## A table of change in volume per atom, gap between filled and empty levels, distance to the site's neighbours and maximum atomic spin moment for point defects in crystals that contain sulfur

Each row of the table below is one of 14 point defects in crystals that contain sulfur. The columns give the change in volume per atom, gap between filled and empty levels, distance to the site's neighbours and maximum atomic spin moment, which we calculated with PBE in the unnamed plane-wave code.

| crystal | crystal structure | defect | change in volume (%) | gap between filled and empty levels (eV) | mean distance to neighbours (Å) | max. spin moment of an atom (μB) |
|---|---|---|---|---|---|---|
| Al2S3 | P6_1 | As-doped, cell of 30 atoms | 1.5 | 0.626 | 2.5300 | 0.27 |
| MgS | rock salt | 3.7% As | 0.8 | 0.000 | 2.6812 | 0.31 |
| Ga2TeS2 | I4_1md | 25% As | −1.1 | 0.511 | 2.4668 | 0.35 |
| Hg3S2Cl2 | I2_13 | 25% Se | 0.0 | 0.000 | 2.8097 | 0.47 |
| CdSO4 | Pmn2_1 | Cu-doped, cell of 24 atoms | 0.4 | 0.347 | 2.2808 | 0.62 |
| SrLiSbS3 | P2_1/c | Ni-doped, cell of 24 atoms | −1.9 | 0.183 | 2.3269 | 0.78 |
| VS2O8 | R3 | F-doped, cell of 33 atoms | 2.0 | 0.128 | 1.6824 | 1.20 |
| Ni3SO6 | R3 | N-doped, cell of 40 atoms | −0.3 | 0.196 | 1.8800 | 1.58 |
| KCrP2S7 | C2 | 14.3% As | 1.6 | 0.743 | 2.2919 | 2.44 |
| ZnCr2S4 | spinel | Sb-doped, cell of 28 atoms | 2.0 | 0.000 | 2.6170 | 2.72 |
| CsFeS2 | Immm | N-doped, cell of 32 atoms | −2.3 | 0.143 | 1.7312 | 2.74 |
| Rb4Ni3Pd3S8 | C2 | Cr-doped, cell of 36 atoms | 0.9 | 0.260 | 2.3736 | 3.09 |
| Rb2MnS2 | Ibam | Bi-doped, cell of 30 atoms | 4.0 | 0.471 | 2.8476 | 4.08 |
| CdS | I-4m2 | 6.25% Mn, +2% biaxial strain in the (001) plane | −1.0 | 0.620 | 2.4378 | 4.10 |

The largest maximum atomic spin moment in the table belonged to CdS with 6.25% Mn, with 4.10 μB, and the smallest to As-doped Al2S3, with 0.27 μB. Sorting the crystals by maximum atomic spin moment did not put the distance to the site's neighbours in any clear order. Sb-doped ZnCr2S4 and N-doped CsFeS2 had nearly the same maximum atomic spin moment (2.72 μB and 2.74 μB), but their distance to the site's neighbours differed clearly: 2.6170 Å against 1.7312 Å.